Below are the change in volume per atom and substitution energy of 6 oxygen-doped crystals that contain nitrogen. We calculated them with HSE06, using the unnamed code.

```
crystal  crystal structure                     defect  change in volume (%)  substitution energy (eV)
Hf4InN3           P6_3/mmc  O-doped, cell of 48 atoms                  0.09                      -0.4
Hf8CN4                R-3m  O-doped, cell of 26 atoms                 -0.07                      -0.8
Hf5N4                 R-3m  O-doped, cell of 36 atoms                  0.14                      -0.8
Zr3InN2           P6_3/mmc  O-doped, cell of 36 atoms                 -0.05                      -1.4
Nb4N5                 I4/m  O-doped, cell of 36 atoms                  0.39                      -1.8
Y4TaN5                  I4  O-doped, cell of 40 atoms                 -0.59                      -2.1
```

These crystals show no clear relation between change in volume per atom and substitution energy. O-doped Nb4N5 has the largest change in volume per atom in the table, at 0.39 %. O-doped Y4TaN5 has the smallest change in volume per atom, at -0.59 %. The defects are neutral. Their energies are for atoms exchanged with the pure elements.